**A table of crystals with the zinc-blende structure and their mean nearest-neighbour distance, maximum zone-centre phonon frequency without LO shift and isotopically pure lattice thermal conductivity at 300 K**

The table below lists the mean nearest-neighbour distance, maximum zone-centre phonon frequency without LO shift and isotopically pure lattice thermal conductivity at 300 K of 8 crystals with the zinc-blende structure. All values were calculated with r2SCAN in VASP 6.6.1.

| crystal | mean nearest-neighbour distance (Å) | max. phonon at Γ, no LO shift (cm⁻¹) | lattice thermal conductivity at 300 K, single isotopes (W/(m K)) |
|---|---|---|---|
| ZnSe | 2.45 | 204 | 21.0 |
| InP | 2.56 | 296 | 78.9 |
| InSb | 2.84 | 174 | 16.3 |
| GaAs | 2.45 | 265 | 44.7 |
| GaN | 1.95 | 548 | 304.4 |
| InAs | 2.65 | 210 | 27.2 |
| SiGe | 2.40 | 413 | 205.6 |
| MgSe | 2.57 | 274 | 30.4 |

There is a tendency here: a higher isotopically pure lattice thermal conductivity at 300 K usually goes along with a higher maximum zone-centre phonon frequency without LO shift. Here is one case that does not fit: the isotopically pure lattice thermal conductivity at 300 K is 44.7 W/(m K) for GaAs and 30.4 W/(m K) for MgSe, while the maximum zone-centre phonon frequency without LO shift is 265 cm⁻¹ for GaAs and 274 cm⁻¹ for MgSe, so GaAs has the lower maximum zone-centre phonon frequency without LO shift of the two. The isotopically pure lattice thermal conductivity at 300 K runs from 16.3 W/(m K) for InSb up to 304.4 W/(m K) for GaN.